Density, Young's modulus and Poisson's ratio across crystals of space group P-31m

Below you'll find 9 crystals of space group P-31m with their density, Young's modulus and Poisson's ratio. These are calculated values. The method was PBE+D3(BJ), run in VASP.

| crystal | density (g/cm³) | Young's modulus (GPa) | Poisson's ratio |
|---|---|---|---|
| ZrHf2Se6 | 7.014 | 65.3 | 0.20 |
| Pt2SnS6 | 6.410 | 59.0 | 0.26 |
| Zr2HfSe6 | 6.336 | 65.2 | 0.21 |
| BiI3 | 5.789 | 15.4 | 0.26 |
| AsI3 | 5.165 | 18.0 | 0.27 |
| SbI3 | 5.148 | 16.2 | 0.26 |
| ScI3 | 4.782 | 22.1 | 0.23 |
| MgCd2Cl6 | 3.546 | 27.6 | 0.29 |
| Mg2CdCl6 | 2.991 | 29.4 | 0.28 |

ZrHf2Se6 has the highest density in the table, at 7.014 g/cm³. Mg2CdCl6 has the lowest, at 2.991 g/cm³. Crystals with a higher Poisson's ratio mostly have a lower density. It is a tendency, not a strict rule. Compare Pt2SnS6 with ScI3. Pt2SnS6 has the higher Poisson's ratio of the two, 0.26 against 0.23. Its density is still higher, 6.410 g/cm³ against 4.782 g/cm³. In the series AsI3 5.165 g/cm³, SbI3 5.148 g/cm³, BiI3 5.789 g/cm³, one element moves down its group. The density goes up at some steps and down at others.